For 7 crystals that contain oxygen, the table lists mean nearest-neighbour distance and band gap. These are calculated values, obtained with rSCAN in GPAW. The mean atomic masses come straight from the chemical formulae rather than from the calculations.

| crystal | mean nearest-neighbour distance (Å) | band gap (eV) | mean atomic mass (u) |
|---|---|---|---|
| IrWMoO9 (P4mm) | 1.8795 | 0.0 | 51.3 |
| ZnO (CsCl type) | 2.2900 | 0.0 | 40.7 |
| Zn2CdHg3O6 (P3m1) | 2.0713 | 0.0 | 78.4 |
| Sc6Ga2O (Fm-3m) | 2.3767 | 0.0 | 47.2 |
| ZnO (wurtzite) | 1.9680 | 1.3 | 40.7 |
| BaSnO3 (cubic perovskite) | 2.2341 | 1.6 | 60.8 |
| HfO2 (fluorite) | 2.1870 | 4.3 | 70.2 |

The mean nearest-neighbour distance is largest for Sc6Ga2O, at 2.3767 Å, and smallest for IrWMoO9, at 1.8795 Å. I can't see any clear relation between mean nearest-neighbour distance and mean atomic mass in this table.